### Table of band gap and electron affinity for films that contain mercury

For 10 films that contain mercury, the band gap and electron affinity were calculated with HSE06. The program used was VASP 6.6.1. The table below shows the results. Before these calculations, the structures had been relaxed with PBE, which is a different method.

```
crystal            crystal structure                    film  band gap (eV)  electron affinity (eV)
Na2HgO2(110)                       –  7 Å, Hg at the surface            3.4                   2.446
HgCdTe2(11-20)                   R3m                   4.7 Å            2.2                   3.459
MgHg2Te2Se(100)                I-4m2                   4.6 Å            2.0                   3.939
CdHgTeSe(11-20)                  R3m                   9.1 Å            1.6                   4.153
ZnHg2SeS2(11-20)                P3m1                   6.2 Å            2.0                   4.263
ZnHg2Te3(010)                   Imm2                  13.7 Å            1.2                   4.267
HgCdSe2(11-20)                  P3m1                   8.8 Å            1.8                   4.391
CdHgSeS(11-20)                   R3m                   8.6 Å            1.8                   4.407
HgSe(110)                zinc blende                   6.7 Å            1.4                   4.494
NaCr2HgSe4(11-20)                  –  8 Å, Hg at the surface            0.8                   5.093
```

The table shows a tendency for the electron affinity to decrease as the band gap increases. Some crystals do not fit this tendency. Compare CdHgSeS(11-20) and ZnHg2Te3(010). CdHgSeS(11-20) has the larger band gap, 1.8 eV against 1.2 eV. Its electron affinity, however, is larger: 4.407 eV against 4.267 eV. Among these crystals, the band gap ranges from 0.8 eV for NaCr2HgSe4(11-20) to 3.4 eV for Na2HgO2(110).